For 10 crystals of four elements, the table gives the minimum optical phonon frequency and density as calculated with PET-MAD-S 1.6+D3(BJ) in UPET 0.3.1. The mean atomic mass is not a result of the calculations but follows directly from the formula.

```json
[
  {"crystal": "H4CN2O (P2_12_12)", "min. optical phonon at Γ (cm⁻¹)": 95.09, "mean atomic mass (u)": 7.5, "density (g/cm³)": 1.5},
  {"crystal": "ZnAlInS4 (I-4)", "min. optical phonon at Γ (cm⁻¹)": 95.09, "mean atomic mass (u)": 47.9, "density (g/cm³)": 3.6},
  {"crystal": "Lu2ScInN4 (R3m)", "min. optical phonon at Γ (cm⁻¹)": 89.33, "mean atomic mass (u)": 70.7, "density (g/cm³)": 9.5},
  {"crystal": "AlInAsP (R3m)", "min. optical phonon at Γ (cm⁻¹)": 71.50, "mean atomic mass (u)": 61.9, "density (g/cm³)": 4.3},
  {"crystal": "AlAuSeS (Cc)", "min. optical phonon at Γ (cm⁻¹)": 55.95, "mean atomic mass (u)": 83.7, "density (g/cm³)": 6.2},
  {"crystal": "GaCuTeS (R3m)", "min. optical phonon at Γ (cm⁻¹)": 53.10, "mean atomic mass (u)": 73.2, "density (g/cm³)": 5.4},
  {"crystal": "Bi6Te3Se4S2 (P-1)", "min. optical phonon at Γ (cm⁻¹)": 42.50, "mean atomic mass (u)": 134.4, "density (g/cm³)": 7.4},
  {"crystal": "ZnGePbSe4 (I-4)", "min. optical phonon at Γ (cm⁻¹)": 39.00, "mean atomic mass (u)": 94.4, "density (g/cm³)": 5.4},
  {"crystal": "GaInSeS (P-3m1)", "min. optical phonon at Γ (cm⁻¹)": 20.77, "mean atomic mass (u)": 73.9, "density (g/cm³)": 4.9},
  {"crystal": "Bi2Sb2Te5Se (R3m)", "min. optical phonon at Γ (cm⁻¹)": 16.70, "mean atomic mass (u)": 137.8, "density (g/cm³)": 7.0}
]
```

Although the mean atomic mass of GaCuTeS (73.2 u) is close to that of GaInSeS (73.9 u), their minimum optical phonon frequencies differ clearly, at 53.10 cm⁻¹ and 20.77 cm⁻¹. In most cases, where the mean atomic mass is higher, the minimum optical phonon frequency is lower. The tendency does not hold for Bi6Te3Se4S2 and GaInSeS. Although Bi6Te3Se4S2 has a higher mean atomic mass (134.4 u, compared with 73.9 u), its minimum optical phonon frequency is higher: 42.50 cm⁻¹ against 20.77 cm⁻¹. Averaged over the 5 crystals that contain selenium, the minimum optical phonon frequency is 34.98 cm⁻¹. Over the remaining crystals it is 80.82 cm⁻¹. These calculations leave open whether all the crystals can be made, and a number of them exist only on paper.